This table covers 6 crystals of space group P-3m1 that contain sulfur. Its columns give the band gaps, computed with PBEsol using PySCF 2.15.1. One point on the geometry. The structures come from an earlier relaxation with PBE+D3(BJ). Keep in mind that the mean atomic mass is not computed. It is fixed by the formula.

```
crystal	mean atomic mass (u)	band gap (eV)
VSn2S6	53.41	0.0
NbSn2S6	58.08	0.0
TaSn2S6	67.86	0.0
PtSn2S6	69.43	0.5
Hf3SnS8	75.89	0.8
WSeS	98.29	0.2
```

Put the band gap next to the mean atomic mass. Where the band gap is larger, the mean atomic mass is mostly higher as well. Not every pair follows this. For PtSn2S6, the band gap is 0.5 eV, above the 0.2 eV of WSeS. But the mean atomic mass of PtSn2S6 is 69.43 u, which is lower than the 98.29 u of WSeS.